Table of maximum zone-centre phonon frequency without LO shift and mean nearest-neighbour distance for crystals that contain magnesium

For 8 crystals that contain magnesium, we calculated the maximum zone-centre phonon frequency without LO shift and mean nearest-neighbour distance with PBEsol, using VASP 6.6.1, and collect the results in the following table. No calculation is needed for the mean atomic mass, which follows from the formula.

| crystal | max. phonon at Γ, no LO shift (cm⁻¹) | mean nearest-neighbour distance (Å) | mean atomic mass (u) |
|---|---|---|---|
| CeMg (CsCl type) | 227.4 | 3.25 | 82 |
| MgTlBi (P4/nmm) | 211.1 | 3.09 | 146 |
| Mg2SbCl (P3m1) | 318.5 | 2.61 | 51 |
| MgNiSb (half-Heusler) | 258.5 | 2.60 | 68 |
| Mg4Ta2Se9 (P-3c1) | 275.8 | 2.56 | 78 |
| MgHg3O4 (P3m1) | 580.0 | 2.10 | 86 |
| Mg2Zn3CdO6 (Cm) | 581.0 | 1.98 | 38 |
| Mg2OsH6 (Fm-3m) | 2096.6 | 1.84 | 27 |

Looking down the table, one sees that the mean nearest-neighbour distance mostly runs opposite to the maximum zone-centre phonon frequency without LO shift: crystals with a higher maximum zone-centre phonon frequency without LO shift usually have a smaller mean nearest-neighbour distance. The trend does not hold for CeMg and MgTlBi. Although CeMg has the higher maximum zone-centre phonon frequency without LO shift of the two (227.4 cm⁻¹ against 211.1 cm⁻¹), its mean nearest-neighbour distance is larger than that of MgTlBi (3.25 Å against 3.09 Å). The maximum zone-centre phonon frequency without LO shift is highest for Mg2OsH6 (2096.6 cm⁻¹) and lowest for MgTlBi (211.1 cm⁻¹).